The volume per atom, Fermi velocity and lattice parameter c below were calculated for 9 crystals of the NiAs type that contain tellurium with r2SCAN, using VASP.

| crystal | volume per atom (Å³) | mean Fermi velocity (×10⁵ m/s) | c (Å) |
|---|---|---|---|
| CoTe | 17.201 | 3.569 | 5.324 |
| RhTe | 19.987 | 4.955 | 5.704 |
| TiTe | 21.350 | 2.102 | 7.191 |
| PtTe | 21.900 | 6.752 | 5.630 |
| ZnTe | 23.691 | 4.965 | 6.653 |
| AsTe | 25.867 | 9.110 | 7.477 |
| CdTe | 28.533 | 3.968 | 7.069 |
| HgTe | 28.864 | 6.381 | 7.364 |
| LaTe | 34.982 | 3.894 | 8.022 |

As lattice parameter c rises, volume per atom mostly rises too. TiTe and ZnTe break the pattern. The lattice parameter c of TiTe is larger (7.191 Å against 6.653 Å), but its volume per atom is smaller (21.350 Å³ against 23.691 Å³). In the series ZnTe 6.653 Å, CdTe 7.069 Å, HgTe 7.364 Å, one element moves down its group and the lattice parameter c rises at each step.